### Volume per atom, formation energy and net spin moment per atom outside the frozen 4f shells for crystals of space group P6_3/mmc

The table lists volume per atom, formation energy and net spin moment per atom outside the frozen 4f shells for 16 crystals of space group P6_3/mmc, calculated with PBE in VASP. The mean atomic mass is not a calculated result. It follows from the formula.

| crystal | volume per atom (Å³) | formation energy (eV/atom) | net moment per atom, without frozen 4f (μB) | mean atomic mass (u) |
|---|---|---|---|---|
| TmMnAl9 | 17.48 | −0.14 | 0.00 | 42 |
| NdZn2Ni6Cu3 | 13.49 | −0.13 | 0.00 | 68 |
| NdZnFe3Ni2 | 14.63 | −0.10 | 1.07 | 71 |
| HoMn9Cd2 | 14.77 | 0.19 | 0.46 | 74 |
| PrIn2Co6Cu3 | 14.56 | 0.01 | 0.64 | 76 |
| Tb2HoNi7B2 | 13.27 | −0.51 | 0.00 | 76 |
| Er2Al3Co | 18.41 | −0.49 | 0.03 | 79 |
| TbCdFe4 | 15.43 | 0.04 | 1.40 | 82 |
| Ho3GaFe6Ni2 | 15.15 | −0.18 | 0.96 | 85 |
| Sm2NiAsP | 21.27 | −1.27 | 0.00 | 93 |
| Er2Ga3Co | 18.96 | −0.58 | 0.04 | 100 |
| SmCrSn3 | 24.04 | −0.17 | 0.39 | 112 |
| Tm9V4P | 23.87 | −0.06 | 0.09 | 125 |
| Tm9V4Ru | 23.98 | 0.07 | 0.13 | 130 |
| Ho10Ga3Co | 25.87 | −0.34 | 0.00 | 137 |
| DyMn2In2Pt4 | 19.19 | −0.56 | 0.93 | 142 |

In most cases, the higher the mean atomic mass, the larger the volume per atom. The tendency does not hold for PrIn2Co6Cu3 and TmMnAl9. Although the mean atomic mass of PrIn2Co6Cu3 (76 u) is higher than that of TmMnAl9 (42 u), its volume per atom (14.56 Å³) is smaller than that of TmMnAl9 (17.48 Å³).